This table covers 10 crystals of space group P6_3/mmc. It gives their density and mean nearest-neighbour distance, calculated with MACE-MPA-0. The program was MACE 0.3.16. The mean atomic mass is taken directly from the formula.

```
crystal	density (g/cm³)	mean atomic mass (u)	mean nearest-neighbour distance (Å)
Hf3Pt	15.2	183	2.99
InAu2	14.2	170	2.84
Cs2O	4.9	94	3.13
Nb2SnC	8.2	79	2.41
Mg2SiPb	4.6	71	2.99
Ti2In	6.3	70	2.78
ScAs	3.9	60	2.70
ZnMoN2	7.7	47	2.16
LaScO3	5.1	46	2.14
Zn4Ga2O7	5.6	39	1.99
```

As a rule, the mean atomic mass is higher where the mean nearest-neighbour distance is larger. The rule is not strict. An exception: Ti2In has a larger mean nearest-neighbour distance than Nb2SnC (2.78 Å against 2.41 Å). Its mean atomic mass is lower all the same (70 u against 79 u). The mean nearest-neighbour distance ranges from 1.99 Å for Zn4Ga2O7 to 3.13 Å for Cs2O.